Films with (10-10) faces, calculated mean nearest-neighbour distance and surface energy

The table below lists the mean nearest-neighbour distance and surface energy of 16 films with (10-10) faces, calculated with PET-OMat-S+D3(BJ) in UPET.

```
crystal            crystal structure    film  mean nearest-neighbour distance (Å)  surface energy (J/m²)
Sc2Al3InN6(10-10)               P31m   4.9 Å                               1.9055                    1.9
CdHgS2(10-10)                 P6_3mc   3.6 Å                               2.4735                    0.4
HfSiC2(10-10)                 P6_3mc   8.8 Å                               1.9346                    1.8
NbGaC2(10-10)                 P6_3mc   8.9 Å                               1.9585                    1.8
AlInSe3(10-10)                   R32   5.9 Å                               2.4221                    0.4
ZnTe(10-10)                   P6_3mc  11.1 Å                               2.5859                    0.5
GaSb(10-10)                 wurtzite  11.4 Å                               2.6358                    0.6
InCuO2(10-10)                   R-3m   5.7 Å                               1.8740                    1.5
Zn2SeS(10-10)                 P6_3mc   3.4 Å                               2.2901                    0.5
Ga3As2P(10-10)                P6_3mc   3.4 Å                               2.3659                    0.6
Al6SbAs5(10-10)                 P31m  18.3 Å                               2.4607                    0.9
ZnS(10-10)                  wurtzite  13.3 Å                               2.2919                    0.6
CdTe(10-10)                 wurtzite   8.1 Å                               2.7761                    0.3
AlN(10-10)                  P6_3/mmc  17.2 Å                               1.8928                    2.3
ScAlN2(10-10)                   R-3m   5.2 Å                               1.9449                    3.2
LiMgP(10-10)                   P-62m  11.3 Å                               2.4906                    1.3
```

The largest mean nearest-neighbour distance belongs to CdTe(10-10), at 2.7761 Å. The smallest belongs to InCuO2(10-10), at 1.8740 Å. In most cases, the crystal with the higher surface energy has the smaller mean nearest-neighbour distance.

Against the tendency, the mean nearest-neighbour distance of LiMgP(10-10) is larger than that of Zn2SeS(10-10) (2.4906 Å against 2.2901 Å), even though LiMgP(10-10) has the higher surface energy (1.3 J/m² against 0.5 J/m²). The tendency also fails for GaSb(10-10) and AlInSe3(10-10). Although the surface energy of GaSb(10-10) (0.6 J/m²) is higher than that of AlInSe3(10-10) (0.4 J/m²), the mean nearest-neighbour distance of GaSb(10-10) (2.6358 Å) is larger than that of AlInSe3(10-10) (2.4221 Å).